Mean nearest-neighbour distance and surface energy across films with (010) faces

Below you'll find mean nearest-neighbour distance and surface energy for 8 films with (010) faces. These are calculated values. I used the unnamed code with PBEsol.

```
crystal          crystal structure    film  mean nearest-neighbour distance (Å)  surface energy (J/m²)
Ga2In2BiP3(010)                 Cm   6.1 Å                               2.4519                    0.6
PdS2(010)                     Pbca  11.2 Å                               2.1513                    0.7
CuGe2As3(010)                   Cc  17.8 Å                               2.3571                    0.7
Ti2CN(010)                    C2/m   6.0 Å                               1.9986                    3.5
CN(010)                       Pnnm  15.8 Å                               1.4146                    2.1
Na3Ag2Cl5(010)                Immm  11.0 Å                               2.7097                    0.2
SrSnS3(010)                   Pnma   3.9 Å                               2.4872                    0.3
TiO2(010)                     Pnma   5.6 Å                               1.8050                    0.3
```

There is a rough inverse trend. A higher surface energy mostly comes with a smaller mean nearest-neighbour distance. Compare CuGe2As3(010) with TiO2(010). CuGe2As3(010) has a higher surface energy (0.7 J/m² against 0.3 J/m²). Its mean nearest-neighbour distance, though, is larger: 2.3571 Å against 1.8050 Å.